The electronic permittivity and volume per atom given here for 16 crystals of three elements are results of PBE calculations carried out with ABINIT.

| crystal | electronic relative permittivity | volume per atom (Å³) |
|---|---|---|
| K2IBr (P4/mmm) | 3.041 | 37.1 |
| Ca4TeS3 (Pm-3m) | 5.452 | 25.8 |
| Cs2IBr (P4/mmm) | 3.086 | 46.4 |
| SrSnO3 (cubic perovskite) | 4.530 | 13.8 |
| BaTiO3 (R3m) | 5.447 | 13.3 |
| AlB2N3 (Imm2) | 4.727 | 7.4 |
| AlBN2 (P3m1) | 4.783 | 8.3 |
| Al5GaN6 (P31m) | 4.718 | 10.8 |
| Al4AsP3 (P-4m2) | 8.446 | 21.5 |
| SrTiO3 (cubic perovskite) | 6.232 | 12.2 |
| KBH4 (F-43m) | 2.291 | 12.6 |
| NaAlH4 (I4_1/a) | 3.222 | 11.7 |
| KNO3 (R3m) | 2.120 | 16.7 |
| ScInN2 (R-3m) | 9.308 | 12.3 |
| SrZrO3 (cubic perovskite) | 4.580 | 14.6 |
| Al5InP6 (P31m) | 8.575 | 21.7 |

The electronic permittivity ranges from 2.120 for KNO3 to 9.308 for ScInN2. No systematic connection between the volume per atom and the electronic permittivity can be made out from the values listed.